All values in the table come from LDA calculations in VASP, and they cover the effective electron mass and effective hole mass of 12 crystals of space group P6_3mc.

| crystal | electron mass (mₑ) | hole mass (mₑ) |
|---|---|---|
| CdI2 | 0.38 | 0.6 |
| ZrTiC2 | 0.28 | 0.6 |
| NbBiC2 | 0.45 | 0.4 |
| K2SeO | 0.68 | 1.0 |
| MgZnSe2 | 0.13 | 0.3 |
| TiGeC2 | 0.53 | 1.5 |
| ZnS | 0.17 | 0.4 |
| WSeS | 0.46 | 0.7 |
| SnC | 0.11 | 0.3 |
| NaLi2Sb | 0.33 | 0.4 |
| HfTiC2 | 0.37 | 0.5 |
| SiC | 0.36 | 0.6 |

There is a tendency for a larger effective hole mass to come with a larger effective electron mass. Against this, ZrTiC2 has a larger effective hole mass than NbBiC2 (0.6 mₑ against 0.4 mₑ), while its effective electron mass is smaller: 0.28 mₑ against 0.45 mₑ. K2SeO has the largest effective electron mass in the table, at 0.68 mₑ, and SnC the smallest, at 0.11 mₑ.